For 6 crystals of space group P6_3mc, the table gives the band gap and electronic permittivity, as calculated with PBEsol in VASP.

| crystal | band gap (eV) | electronic relative permittivity |
|---|---|---|
| LiCSN | 4.2 | 2.591 |
| TiCO4 | 3.5 | 3.228 |
| Al2GaN3 | 3.2 | 4.934 |
| AlGa2N3 | 2.5 | 5.345 |
| ZnS | 2.1 | 6.031 |
| NaSnN | 1.1 | 8.392 |

The order by electronic permittivity is the reverse of the order by band gap, without exception. NaSnN has the highest electronic permittivity in the table, 8.392, and LiCSN the lowest, 2.591.